Point defects in crystals that contain selenium: calculated distance to the site's neighbours and change in volume per atom

We computed the distance to the site's neighbours and change in volume per atom of 19 point defects in crystals that contain selenium with rVV10 in the unnamed code. The values are listed below.

```
crystal      crystal structure                      defect  mean distance to neighbours (Å)  change in volume (%)
Bi3Se4                    R-3m   P-doped, cell of 28 atoms                             3.03                  −1.0
SnSb4Se7                 P-3m1  As-doped, cell of 48 atoms                             2.97                  −0.7
Sb4Te3Se3                 C2/m  Si-doped, cell of 30 atoms                             2.94                  −1.3
GeSb2Te2Se2                R3m                      25% As                             2.79                  −1.4
GeSb2Se4                   R3m                      25% In                             2.78                   0.5
TiNbSe                  P4/nmm  Br-doped, cell of 24 atoms                             2.77                   0.7
SnSe2                CdI2 type                    11.1% Hf                             2.73                   0.0
InSe                       R3m                    12.5% Pd                             2.72                  −5.6
Pd2Se3S                   P2_1                    16.7% Bi                             2.71                  −0.4
W3MoTe4Se4                  Pm  Cl-doped, cell of 24 atoms                             2.69                  −1.5
TaSe2                      R3m  Cl-doped, cell of 24 atoms                             2.65                  −0.4
TiSe2                CdI2 type  Nb-doped, cell of 27 atoms                             2.62                   0.5
GeSnSe2                 Pmn2_1  As-doped, cell of 32 atoms                             2.62                  −0.8
NbWSe4                   P-6m2  Ta-doped, cell of 24 atoms                             2.61                   0.1
GeSe                      Pnma                    12.5% Nb                             2.60                  −2.9
Mo4Te5Se3                   Cm                      10% As                             2.56                  −2.1
NbSnSeS3                    Cm  Sb-doped, cell of 36 atoms                             2.50                   2.9
GaSe                     P-6m2  Li-doped, cell of 32 atoms                             2.49                  −0.8
Ga8Se5S3                  P3m1  As-doped, cell of 48 atoms                             2.46                   0.2
```

We find no clear connection between the distance to the site's neighbours and the change in volume per atom for these crystals. Although the distance to the site's neighbours of InSe with 12.5% Pd (2.72 Å) is close to that of Pd2Se3S with 16.7% Bi (2.71 Å), the two differ clearly in change in volume per atom, with −5.6 % and −0.4 %.